**Results for crystals of four elements: calculated static permittivity, shear modulus, mean nearest-neighbour distance and electronic permittivity**

The table below lists the static permittivity, shear modulus, mean nearest-neighbour distance and electronic permittivity of 13 crystals of four elements, calculated with PBEsol in VASP.

```
crystal     structure  static relative permittivity  shear modulus (GPa)  mean nearest-neighbour distance (Å)  electronic relative permittivity
Sr2HfTiO6       Fm-3m                         131.1                  107                                2.133                              5.23
ZrSi3Ge2N8         C2                          13.6                   88                                1.771                              5.99
AlGaCu2O4        P2/m                          10.0                   71                                1.873                              5.77
Lu2VPO8         I-4m2                          10.5                   62                                1.733                              3.97
Sc2TiSiO7          Cm                          12.2                   58                                1.778                              4.14
Li6AsPO8           Pm                           5.7                   39                                1.748                              2.71
MgCdGe2P4         I-4                          13.3                   33                                2.383                             11.05
Li5AgSO2       P4/mmm                           8.7                   25                                2.014                              4.17
V2ZnCdO7           C2                          23.3                   24                                1.786                              5.05
Mg3TeSeS         Imm2                           7.5                   14                                2.559                              4.94
NbAg3Te3Se        R3m                           8.1                   12                                2.598                              7.59
CaZn2SeS2        Imm2                           9.3                   11                                2.399                              5.65
RbKPtCl6        F-43m                           7.7                    8                                2.573                              3.40
```

The data suggest an inverse tendency: where the mean nearest-neighbour distance is larger, the shear modulus is usually lower. One departure from the trend concerns Sr2HfTiO6 and Li6AsPO8. With 2.133 Å against 1.748 Å, Sr2HfTiO6 has the larger mean nearest-neighbour distance, but its shear modulus (107 GPa) is higher than that of Li6AsPO8 (39 GPa).